## Computed values of surface energy and mean nearest-neighbour distance for films that contain silver

The table lists the surface energy and mean nearest-neighbour distance of 18 films that contain silver, as calculated with PET-OMAD-S in UPET.

```
crystal,crystal structure,film,surface energy (J/m²),mean nearest-neighbour distance (Å)
CuAgBr2(11-20),R3m,4.1 Å,0.10,2.399
Al3Ag(010),P2/c,11.5 Å,0.90,2.733
ScAg2(110),I4/mmm,7.6 Å,1.20,2.831
InAgS2(110),I-42d,8.4 Å,0.39,2.434
AgIrRu2(110),Pmmm,4.5 Å,1.97,2.529
Ag2GeO3(100),Pmmn,4.6 Å,0.75,1.877
MgAlAg2(110),Heusler,4.6 Å,0.85,2.728
AlAgSe2(110),I-42d,4.2 Å,0.34,2.399
AlAg8(100),I4/mmm,17.1 Å,1.23,2.789
Al2CuAg(010),Cm,7.4 Å,1.21,2.571
BaAgO2(001),Cmcm,6.6 Å,0.72,2.167
In2Ag3BiO6(010),C2/m,15.3 Å,0.84,2.088
AlAg(11-20),R-3m,10.2 Å,1.16,2.719
NiAgSn2(10-10),P-3m1,3.6 Å,0.90,2.561
NaAg2SbS4(100),I-42m,15.2 Å,0.31,2.434
MgAg2(001),Immm,4.4 Å,1.27,2.831
CuAgAs2S2(100),Pmn2_1,7.8 Å,0.38,2.275
TaAgS3(110),Cmcm,13.0 Å,0.95,2.439
```

The mean nearest-neighbour distance broadly follows the surface energy: where the surface energy is higher, the mean nearest-neighbour distance is mostly larger too. An exception is found in In2Ag3BiO6(010) and NaAg2SbS4(100): although the surface energy of In2Ag3BiO6(010) is higher (0.84 J/m² against 0.31 J/m²), its mean nearest-neighbour distance is smaller than that of NaAg2SbS4(100) (2.088 Å against 2.434 Å).

A further exception is AgIrRu2(110). Its surface energy of 1.97 J/m² is higher than the 0.90 J/m² of Al3Ag(010), yet its mean nearest-neighbour distance, 2.529 Å, is smaller than that of Al3Ag(010) (2.733 Å). Although the surface energy of MgAlAg2(110) (0.85 J/m²) is close to that of In2Ag3BiO6(010) (0.84 J/m²), their mean nearest-neighbour distance differs clearly: 2.728 Å against 2.088 Å.